A table of density and volume per atom for crystals of space group P3m1

We calculated the density and volume per atom of 13 crystals of space group P3m1 with PBEsol. The calculations used SIESTA 5.4.2. The table gives the results. The mean atomic mass follows directly from the composition. It is not computed.

```
crystal     mean atomic mass (u)  density (g/cm³)  volume per atom (Å³)
CrWN2                         66             12.1                   9.0
TiTa7Al2C6                    90             11.9                  12.5
NbMo7N8                       55              9.1                  10.0
GeSn2Te2Se                   107              6.3                  28.5
InCuTe2                      108              6.0                  30.2
YInN2                         58              5.7                  16.7
AlMoN2                        38              5.6                  11.1
HfSi3C4                       39              5.5                  11.7
Cd6Te2SeS3                    92              5.5                  27.9
AlGa3Sb4                      90              5.1                  29.2
SiGeSn2                       85              5.0                  28.1
SiGe                          50              3.9                  21.7
W2SiGeO8                      50              3.7                  22.6
```

Volume per atom and mean atomic mass mostly rise together. A larger volume per atom usually comes with a higher mean atomic mass. Compare SiGe with CrWN2. The volume per atom of SiGe is larger, at 21.7 Å³ against 9.0 Å³. But its mean atomic mass is lower, at 50 u against 66 u. The largest volume per atom in the table belongs to InCuTe2 (30.2 Å³). The smallest volume per atom belongs to CrWN2 (9.0 Å³).

The results do not establish that all these crystals can be prepared. A number of them are known only in theory.